For 17 crystals that contain selenium, we calculated the formation energies with RPA@r2SCAN in VASP, and the results are collected below. For the structures, we used geometries relaxed with r2SCAN+rVV10. No calculation is needed for the mean atomic mass, which is fixed by the chemical formula.

```
crystal    structure  mean atomic mass (u)  formation energy (eV/atom)
ZrTiSe4         P2/m                 75.83                     -1.3317
MoSe2            R3m                 84.63                     -0.7454
MoSe2       P6_3/mmc                 84.63                     -0.7513
SnSe2      CdI2 type                 92.22                     -0.4305
Sb2TeSe2         R3m                105.81                     -0.2067
Bi2Te2Se        R-3m                150.43                     -0.3220
HgGeSe          P3m1                117.40                     -0.0211
ZrHfSe4         P2/m                 97.60                     -1.4895
ZnGeSe          P3m1                 72.33                     -0.0025
As2Te2Se        R-3m                 96.80                     -0.0387
Re2Te2SeS       P3m1                123.11                     -0.0112
SnSe2         I4/mcm                 92.22                     -0.2429
Sc2TeSeS          Cm                 65.71                     -1.7605
Se2C            Cmce                 56.65                      0.6383
W2Te2SeS        P3m1                122.32                     -0.4027
CdGeSe          P3m1                 88.00                     -0.0014
Se2C       CdI2 type                 56.65                      1.4596
```

Across these crystals, the mean atomic mass and the formation energy do not appear to be related in any obvious way. Of all the entries, Se2C (CdI2 type) comes out with the highest formation energy (1.4596 eV/atom) and Sc2TeSeS with the lowest formation energy (-1.7605 eV/atom).